The following 14 crystals that contain oxygen are listed with their effective electron mass and effective hole mass, as calculated in VASP with r2SCAN. Geometry relaxation was done separately, with PBEsol. The column of mean atomic mass follows directly from each formula.

\begin{tabular}{lrrr}
\hline
crystal & electron mass (mₑ) & mean atomic mass (u) & hole mass (mₑ) \\
\hline
Hf2SnO6 (P-3m1) & 0.63 & 63.52 & 0.964 \\
SiGeAs2O (Cc) & 0.35 & 53.31 & 0.525 \\
LuYO3 (R-3c) & 0.49 & 62.37 & 0.929 \\
ScNbPb2O6 (Amm2) & 1.14 & 64.83 & 0.592 \\
YAlO3 (R-3c) & 1.02 & 32.78 & 0.959 \\
Mg2ZnCdO4 (Pm) & 0.28 & 36.30 & 0.988 \\
CaMo2PbO8 (I-4) & 2.14 & 47.26 & 1.799 \\
GeSnO4 (Cmmm) & 0.22 & 42.56 & 1.380 \\
Y3ScO6 (P3m1) & 1.22 & 40.77 & 1.044 \\
SnSiO4 (C2) & 0.62 & 35.13 & 2.137 \\
KBrO4 (I4\_1/a) & 0.86 & 30.50 & 6.628 \\
SiSn3O8 (C2/m) & 0.25 & 42.68 & 1.502 \\
HfSiSn2O8 (I-4) & 0.35 & 47.67 & 3.040 \\
TiSiO4 (Pmn2\_1) & 1.24 & 23.32 & 1.680 \\
\hline
\end{tabular}

CaMo2PbO8 has the largest effective electron mass in the table (2.14 mₑ), GeSnO4 the smallest (0.22 mₑ). No clear connection between mean atomic mass and effective electron mass is apparent here. Crystals that contain tin (5 of them) average 0.41 mₑ in effective electron mass. The remaining crystals average 0.97 mₑ.